### Worked example: defect formation energy and maximum gap near the Fermi level of point defects in crystals that contain magnesium

For this exercise we take 9 point defects in crystals that contain magnesium and tabulate their defect formation energy and maximum gap near the Fermi level, values that were calculated with PBEsol using Quantum ESPRESSO.

| crystal | crystal structure | defect | defect formation energy (eV) | max. gap near the Fermi level (eV) |
|---|---|---|---|---|
| MgZnSi2O6 | R3 | O vacancy (next to 1 Mg and 2 Si), cell of 39 atoms | 6.4 | 2.9 |
| MgZn2CdO4 | Pm | O interstitial, cell of 33 atoms | 1.3 | 0.8 |
| MgGa2GeN4 | Pmm2 | Ga-on-Mg antisite, cell of 32 atoms | 1.5 | 1.1 |
| MgS | wurtzite | Mg interstitial, +1.6% biaxial strain in the (0001) plane, cell of 37 atoms | 6.1 | 2.6 |
| LiMgBi | half-Heusler | Mg vacancy, cell of 23 atoms | 2.0 | 0.5 |
| MgZnCd2O4 | P3m1 | O vacancy (next to 1 Cd and 3 Mg), cell of 31 atoms | 4.3 | 0.7 |
| MgZnO2 | Pmc2_1 | O vacancy (site 1 of 2), cell of 31 atoms | 4.7 | 2.2 |
| SrMg2CS | P3m1 | S vacancy, cell of 29 atoms | 4.1 | 1.0 |
| MgZnHg3Te5 | Imm2 | Hg vacancy (site 1 of 3), cell of 29 atoms | 1.9 | 0.2 |

The maximum gap near the Fermi level ranges from 0.2 eV for the Hg vacancy in MgZnHg3Te5 up to 2.9 eV for the O vacancy in MgZnSi2O6. As a rule, though not without exceptions, a larger maximum gap near the Fermi level goes together with a higher defect formation energy in this table. A case that runs against it is the Ga-on-Mg antisite in MgGa2GeN4, whose maximum gap near the Fermi level of 1.1 eV exceeds the 0.7 eV of the O vacancy in MgZnCd2O4, while its defect formation energy of 1.5 eV is lower than the value for the O vacancy in MgZnCd2O4, 4.3 eV. We find another departure from the pattern in the O interstitial in MgZn2CdO4 and the Mg vacancy in LiMgBi. With 0.8 eV, the maximum gap near the Fermi level of the O interstitial in MgZn2CdO4 is larger than the 0.5 eV of the Mg vacancy in LiMgBi, and yet the defect formation energy of the O interstitial in MgZn2CdO4, 1.3 eV, is lower than that of the Mg vacancy in LiMgBi, 2.0 eV. We treat the defects as neutral and take their energies for atoms exchanged with the pure elements.